Crystals of space group Pnnm and their calculated minimum direct gap, lattice parameter a and density

The table below lists the minimum direct gap, lattice parameter a and density of 6 crystals of space group Pnnm, calculated with LDA in CP2K 2026.2. The values of the mean atomic mass derive from the formula of each crystal, not from the calculations.

\begin{tabular}{lrrrr}
\hline
crystal & minimum direct gap (eV) & a (Å) & mean atomic mass (u) & density (g/cm³) \\
\hline
CaCl2 & 5.172 & 6.03 & 37 & 2.384 \\
GaHO2 & 3.612 & 4.24 & 26 & 5.603 \\
CdCl2 & 2.579 & 5.84 & 61 & 4.323 \\
AlSe & 1.642 & 5.63 & 53 & 3.484 \\
InS & 1.387 & 4.31 & 73 & 5.436 \\
FeSe2 & 0.857 & 4.71 & 71 & 7.532 \\
\hline
\end{tabular}

Among the crystals considered, CaCl2 has the largest lattice parameter a (6.03 Å) and GaHO2 the smallest (4.24 Å). For most of the crystals, a larger lattice parameter a goes together with a lower density. An exception is CdCl2: its lattice parameter a (5.84 Å) is larger than that of AlSe (5.63 Å), yet its density (4.323 g/cm³) is higher than that of AlSe (3.484 g/cm³).